# Results for single layers: electron affinity, band gap, ionisation energy and mean nearest-neighbour distance

Calculations with PBEsol in VASP gave the electron affinity, band gap, ionisation energy and mean nearest-neighbour distance of 11 single layers. These values are collected in the table.

| crystal | electron affinity (eV) | band gap (eV) | ionisation energy (eV) | mean nearest-neighbour distance (Å) |
|---|---|---|---|---|
| In4Br3Cl | 2.661 | 2.076 | 4.74 | 2.92 |
| MnCdBr2Cl2 | 4.382 | 1.798 | 6.18 | 2.60 |
| NbSeSI2 | 3.810 | 1.349 | 5.16 | 2.53 |
| SbBrO | 4.949 | 1.672 | 6.62 | 2.53 |
| MgGeBr6 | 5.401 | 1.689 | 7.09 | 2.51 |
| CrGaBr6 | 4.799 | 1.615 | 6.41 | 2.48 |
| HfPtS4 | 5.151 | 0.804 | 5.95 | 2.43 |
| W3MoS8 | 3.913 | 1.853 | 5.77 | 2.40 |
| NiRuCl6 | 5.848 | 0.415 | 6.26 | 2.28 |
| As2BrClO2 | 4.202 | 2.804 | 7.01 | 2.10 |
| HfO2 | 3.030 | 4.933 | 7.96 | 2.09 |

In band gap, HfO2 leads the table with 4.933 eV. NiRuCl6 comes last with 0.415 eV. In most pairs of crystals, the one with the larger electron affinity has the smaller band gap.

MnCdBr2Cl2 and NbSeSI2 break the tendency. With 4.382 eV, the electron affinity of MnCdBr2Cl2 is larger than the 3.810 eV of NbSeSI2. Its band gap, 1.798 eV, is larger than the 1.349 eV of NbSeSI2. The crystals that contain oxygen number 3. They have a mean band gap of 3.136 eV. For the rest it is 1.450 eV.